Sulfur vacancies: defect formation energy and maximum shift of a host atom

Below are defect formation energy and maximum shift of a host atom for 16 sulfur vacancies. Every value is a calculated result. The calculations used MACE-MPA-0+D3(BJ) and were run in MACE.

| crystal | crystal structure | defect | defect formation energy (eV) | max. shift of a host atom (Å) |
|---|---|---|---|---|
| WTeS | P-6m2 | S vacancy, cell of 23 atoms | 3.727 | 0.051 |
| GaInS2 | R3m | S vacancy (next to 3 Ga), cell of 27 atoms | 3.169 | 0.056 |
| W3MoS8 | Imm2 | S vacancy (site 2 of 4), cell of 23 atoms | 3.483 | 0.063 |
| CaS | I4/mmm | S vacancy, −1.5% biaxial strain in the (001) plane, cell of 31 atoms | 0.318 | 0.068 |
| MoS2 | P6_3/mmc | S vacancy, +1% biaxial strain in the (0001) plane, cell of 23 atoms | 1.578 | 0.097 |
| WMo3Se4S4 | P3m1 | S vacancy (site 2 of 4), cell of 35 atoms | 3.106 | 0.103 |
| WMoSeS3 | P3m1 | S vacancy (site 3 of 6), cell of 35 atoms | 3.473 | 0.116 |
| SrCaTeS | R3m | S vacancy, cell of 27 atoms | 5.165 | 0.129 |
| HfSeS | P3m1 | S vacancy (site 2 of 3), cell of 35 atoms | 3.848 | 0.133 |
| ZrHfSeS3 | P3m1 | S vacancy (site 1 of 3), cell of 23 atoms | 3.853 | 0.153 |
| Mo4Te3Se4S | P3m1 | S vacancy, cell of 47 atoms | 3.470 | 0.169 |
| Ga4Se3S | P3m1 | S vacancy, cell of 31 atoms | 3.119 | 0.195 |
| GeSn2Se4S2 | – | S vacancy (next to 2 Ge and 1 Sn), sheet, cell of 26 atoms | 0.855 | 0.303 |
| HfSn3SeS7 | R3m | S vacancy (site 1 of 3), cell of 23 atoms | 1.915 | 0.380 |
| BaS2 | C2/c | S vacancy, cell of 23 atoms | 0.961 | 0.549 |
| Na3AgS2 | Ibam | S vacancy, cell of 23 atoms | 3.852 | 0.569 |

No clear tendency links the maximum shift of a host atom to the defect formation energy in these data. Defect energies are given for atoms exchanged with the pure elements. The defects carry no charge.